**Distance to the site's neighbours and change in volume per atom across a set of point defects in crystals that contain silicon**

We calculated the distance to the site's neighbours and change in volume per atom of 7 point defects in crystals that contain silicon with CHGNet 0.3.0, running the calculations in the chgnet package. The table gathers the results.

| crystal | crystal structure | defect | mean distance to neighbours (Å) | change in volume (%) |
|---|---|---|---|---|
| HfNi2Si2 | I4/mmm | Ta-doped, cell of 45 atoms | 2.962 | −0.40 |
| Ir4SiGe3 | R3 | Ni-doped, cell of 32 atoms | 2.783 | 2.37 |
| FeSi | P2_13 | 12.5% Co | 2.544 | 0.24 |
| Si13Ge | R3m | As-doped, cell of 42 atoms | 2.405 | 0.01 |
| Si2GeC | Pmn2_1 | 12.5% P | 2.254 | 3.70 |
| SiC | R3m | 6.67% Al | 1.986 | 0.65 |
| SiGeN2O | Cm | 25% Ga | 1.884 | 4.12 |

As a rough rule, crystals with a larger change in volume per atom tend to have a smaller distance to the site's neighbours. Not every pair follows this rule. Ni-doped Ir4SiGe3 has a larger change in volume per atom than As-doped Si13Ge (2.37 % against 0.01 %), yet its distance to the site's neighbours is larger: 2.783 Å against 2.405 Å. Of all the crystals listed, Ta-doped HfNi2Si2 has the largest distance to the site's neighbours and SiGeN2O with 25% Ga the smallest distance to the site's neighbours, with 2.962 Å and 1.884 Å.